Computed band gaps for a set of crystals of space group P3m1 that contain sulfur

We calculated the band gaps of 7 crystals of space group P3m1 that contain sulfur at the PBEsol level with CP2K. The values are listed in the table below. We note that the mean atomic mass follows from the composition and was not computed.

\begin{tabular}{lrr}
\hline
crystal & band gap (eV) & mean atomic mass (u) \\
\hline
Hg2SeS & 0.00 & 128.05 \\
Cd4TeSeS2 & 0.00 & 90.04 \\
Cd2SeS & 0.58 & 83.96 \\
Zn3HgS4 & 0.73 & 65.62 \\
GaCuSeS & 0.00 & 61.08 \\
Zn2SeS & 1.31 & 60.45 \\
MgZn3Se2S2 & 1.38 & 55.31 \\
\hline
\end{tabular}

There is a general tendency for the mean atomic mass to decrease as the band gap increases. A comparison of Cd2SeS and GaCuSeS runs against this tendency. Cd2SeS has the larger band gap of the two (0.58 eV against 0.00 eV), while its mean atomic mass (83.96 u) is higher than that of GaCuSeS (61.08 u). Taking the 3 entries that contain zinc separately, we obtain a mean band gap of 1.14 eV, against 0.14 eV for the rest of the table. The values Zn2SeS 1.31 eV, Cd2SeS 0.58 eV, Hg2SeS 0.00 eV show a monotonic decrease in the band gap as the varying element descends its group.